Table contents: lattice parameter b, volume per atom and effective hole mass of 9 crystals of space group P-1 that contain sulfur, from r2SCAN+D3(BJ) calculations performed with VASP 6.6.1.

```json
[
  {"crystal": "Hf3Se2S4", "b (Å)": 6.3389, "volume per atom (Å³)": 23.3, "hole mass (mₑ)": 0.75},
  {"crystal": "Zr3Se2S4", "b (Å)": 6.4206, "volume per atom (Å³)": 23.8, "hole mass (mₑ)": 0.73},
  {"crystal": "Sn3Se2S4", "b (Å)": 6.4311, "volume per atom (Å³)": 24.1, "hole mass (mₑ)": 0.81},
  {"crystal": "Sn3Se4S2", "b (Å)": 6.5280, "volume per atom (Å³)": 25.2, "hole mass (mₑ)": 0.89},
  {"crystal": "Hf4TiSnS12", "b (Å)": 6.8793, "volume per atom (Å³)": 21.9, "hole mass (mₑ)": 0.76},
  {"crystal": "Bi4Sb2Te3Se4S2", "b (Å)": 7.2168, "volume per atom (Å³)": 29.6, "hole mass (mₑ)": 0.55},
  {"crystal": "Bi6Te3Se4S2", "b (Å)": 7.2884, "volume per atom (Å³)": 30.3, "hole mass (mₑ)": 0.44},
  {"crystal": "Hf2TeSeS2", "b (Å)": 7.4553, "volume per atom (Å³)": 25.5, "hole mass (mₑ)": 0.32},
  {"crystal": "Hg4Se3S", "b (Å)": 7.8987, "volume per atom (Å³)": 26.8, "hole mass (mₑ)": 0.69}
]
```

A larger volume per atom is mostly accompanied by a larger lattice parameter b. For Zr3Se2S4 and Hf4TiSnS12 the trend does not hold: Zr3Se2S4 has the larger volume per atom (23.8 Å³, 21.9 Å³ for Hf4TiSnS12), and its lattice parameter b of 6.4206 Å is smaller than the 6.8793 Å of Hf4TiSnS12.

A further deviation occurs for Bi4Sb2Te3Se4S2 and Hf2TeSeS2. With volume per atom values of 29.6 Å³ and 25.5 Å³, Bi4Sb2Te3Se4S2 has the larger volume per atom, yet its lattice parameter b (7.2168 Å) is smaller than that of Hf2TeSeS2 (7.4553 Å). Averaged over the 3 crystals that contain tellurium, the volume per atom is 28.5 Å³. The other crystals average 24.2 Å³.